Results for crystals that contain iron: maximum zone-centre phonon frequency without LO shift, Poisson's ratio and longitudinal speed of sound

Below are the maximum zone-centre phonon frequency without LO shift, Poisson's ratio and longitudinal speed of sound for 8 crystals that contain iron. I obtained every value from MACE-MPA-0 calculations run in MACE.

| crystal | structure | max. phonon at Γ, no LO shift (cm⁻¹) | Poisson's ratio | longitudinal speed of sound (km/s) |
|---|---|---|---|---|
| Al4FeHgSe8 | F-43m | 326.8 | 0.35 | 4.23 |
| FeMoSbP | P3m1 | 303.7 | 0.30 | 4.90 |
| MnFe2 | CdI2 type | 228.3 | 0.22 | 5.12 |
| MnFe2Ni5Pd4 | Pmm2 | 243.2 | 0.30 | 5.47 |
| FeCo3Ni3Pt | P-4m2 | 236.1 | 0.29 | 5.62 |
| AlFe2Cu | Pmmm | 324.7 | 0.32 | 5.64 |
| Fe2Ni5 | C2/m | 244.2 | 0.30 | 5.92 |
| V3FeSi4 | R3 | 423.1 | 0.35 | 6.57 |

As far as I can see, the maximum zone-centre phonon frequency without LO shift tends to follow the Poisson's ratio: where the Poisson's ratio is higher, the maximum zone-centre phonon frequency without LO shift is usually higher too.

I should add that these calculations say nothing about whether every one of these crystals can be made. Some exist only on paper.